The table lists the minimum optical phonon frequency and formation energy of 7 crystals of space group Pnnm. All values were calculated with r2SCAN in the unnamed code.

| crystal | min. optical phonon at Γ (cm⁻¹) | formation energy (eV/atom) |
|---|---|---|
| InSe | 36.33 | -0.64 |
| SrCl2 | 43.07 | -2.81 |
| GaSe | 52.95 | -0.60 |
| AlSe | 57.72 | -0.77 |
| NiSb2 | 88.57 | -0.19 |
| FeSb2 | 93.94 | 0.14 |
| RuAs2 | 134.43 | -0.46 |

The minimum optical phonon frequency ranges from 36.33 cm⁻¹ for InSe to 134.43 cm⁻¹ for RuAs2. In most cases, a higher formation energy goes with a higher minimum optical phonon frequency. InSe runs against this tendency when compared with SrCl2. Its formation energy is higher, with -0.64 eV/atom as opposed to -2.81 eV/atom. Its minimum optical phonon frequency, however, is lower, with 36.33 cm⁻¹ as opposed to 43.07 cm⁻¹.